The density and lattice parameter a of 11 crystals of space group F-43m that contain oxygen in this table come from PBEsol calculations in the unnamed plane-wave code.

| crystal | density (g/cm³) | a (Å) |
|---|---|---|
| HfSiO4 | 3.252 | 8.206 |
| BaSrHfNbO6 | 7.197 | 8.176 |
| HfSnO4 | 3.398 | 8.905 |
| K2InBO4 | 3.498 | 7.982 |
| Cu8Se3O | 5.259 | 9.870 |
| HfTiO4 | 2.988 | 8.642 |
| BaSrZrSnO6 | 6.298 | 8.242 |
| MgZnIn4O8 | 6.300 | 8.937 |
| HfGeO4 | 3.453 | 8.463 |
| Cu8SeO3 | 5.902 | 8.942 |
| KEuHfWO6 | 8.356 | 8.022 |

In this table the density and the lattice parameter a show no clear relation. KEuHfWO6 has the highest density in the table, 8.356 g/cm³, and HfTiO4 the lowest, 2.988 g/cm³. In the series HfSiO4 3.252 g/cm³, HfGeO4 3.453 g/cm³, HfSnO4 3.398 g/cm³, one element moves down its group, but the density neither rises nor falls throughout.